Crystals of two elements, calculated minimum direct gaps

The table below lists the minimum direct gaps of 10 crystals of two elements, calculated with LAK in VASP. The crystal structures had been relaxed with PBE before these calculations. Unlike the other columns, the mean atomic mass followed directly from the formula.

| crystal | structure | minimum direct gap (eV) | mean atomic mass (u) |
|---|---|---|---|
| Al2O3 | C2/m | 5.857 | 20.4 |
| SiO2 | P4_32_12 | 5.803 | 20.0 |
| Si3N4 | P31c | 5.769 | 20.0 |
| Si3N4 | P6_3/m | 5.551 | 20.0 |
| MgO2 | Pa-3 | 4.856 | 18.8 |
| Ga2O3 | C2/m | 2.918 | 37.5 |
| In2O3 | R-3 | 1.877 | 55.5 |
| Si7Sn | R3m | 0.929 | 39.4 |
| Si3Ge13 | Cm | 0.828 | 64.3 |
| RuAs4 | P2_1/c | 0.675 | 80.2 |

The largest minimum direct gap in the table was found for Al2O3, at 5.857 eV. The smallest minimum direct gap was that of RuAs4, at 0.675 eV. The minimum direct gap and the mean atomic mass mostly moved in opposite directions: where the minimum direct gap was larger, the mean atomic mass was usually lower. An exception to this was found in Al2O3 compared with MgO2: 5.857 eV against 4.856 eV for the minimum direct gap, which is larger for Al2O3, but 20.4 u against 18.8 u for the mean atomic mass, which is higher for Al2O3.